### Results for crystals of three elements (density, minimum direct gap and mean nearest-neighbour distance)

For this table I ran the unnamed code with PBE on 8 crystals of three elements and took their density, minimum direct gap and mean nearest-neighbour distance from the output.

| crystal | structure | density (g/cm³) | minimum direct gap (eV) | mean nearest-neighbour distance (Å) |
|---|---|---|---|---|
| Sr2CaCl6 | I4/mmm | 2.638 | 4.5 | 2.8139 |
| Ga2TeS2 | I4_1md | 4.066 | 2.0 | 2.3775 |
| Ga3InP4 | P3m1 | 4.184 | 0.8 | 2.4077 |
| GaInP2 | P-4m2 | 4.345 | 0.8 | 2.4495 |
| NaNbSe3 | R3c | 4.620 | 0.8 | 2.5301 |
| MgGa2O4 | spinel | 5.015 | 3.1 | 2.0005 |
| HfGeO3 | cubic perovskite | 7.159 | 1.8 | 2.2248 |
| HfCdO3 | Cm | 8.727 | 2.2 | 2.1120 |

As far as I can see, density tends to drop as mean nearest-neighbour distance rises in this set. Compare NaNbSe3 with Ga2TeS2. The mean nearest-neighbour distance of NaNbSe3 is 2.5301 Å, that of Ga2TeS2 2.3775 Å, but the density of NaNbSe3, 4.620 g/cm³, is higher than that of Ga2TeS2, 4.066 g/cm³. If I take only the 3 crystals that contain oxygen, the density averages 6.967 g/cm³. The others average 3.971 g/cm³. HfCdO3 comes out on top in density at 8.727 g/cm³, while Sr2CaCl6 sits at the bottom with 2.638 g/cm³.

As usual for PBE, the volumes are likely slightly larger than measured and the densities slightly too low.